### Minimum direct gap, longitudinal speed of sound, transverse speed of sound and Poisson's ratio of crystals that contain tellurium

For 7 crystals that contain tellurium, the table gives the minimum direct gap, longitudinal speed of sound, transverse speed of sound and Poisson's ratio as calculated with RPBE in SIESTA.

```
crystal,minimum direct gap (eV),longitudinal speed of sound (km/s),transverse speed of sound (km/s),Poisson's ratio
Mg2TeS (R3m),1.571,4.4,2.3,0.319
ZnTe (wurtzite),1.388,3.7,2.0,0.286
ZnTe (zinc blende),1.283,3.7,2.1,0.280
CdPb2Te3 (P-3m1),0.957,2.9,1.6,0.291
CdTe (wurtzite),0.766,3.1,1.5,0.338
CdTe (zinc blende),0.624,2.9,1.5,0.329
Cd2TeS (R3m),0.156,3.3,1.7,0.330
```

- Most crystals that have a higher transverse speed of sound also show a larger minimum direct gap.
- The tendency does not hold for Cd2TeS and CdTe (wurtzite). With 1.7 km/s against 1.5 km/s, Cd2TeS has the higher transverse speed of sound, yet its minimum direct gap (0.156 eV) is smaller than that of CdTe (wurtzite) (0.766 eV).
- The 4 crystals that contain cadmium have a mean minimum direct gap of 0.626 eV, the others one of 1.414 eV.
- At the top of the range for minimum direct gap stands Mg2TeS with 1.571 eV. At the bottom stands Cd2TeS with 0.156 eV.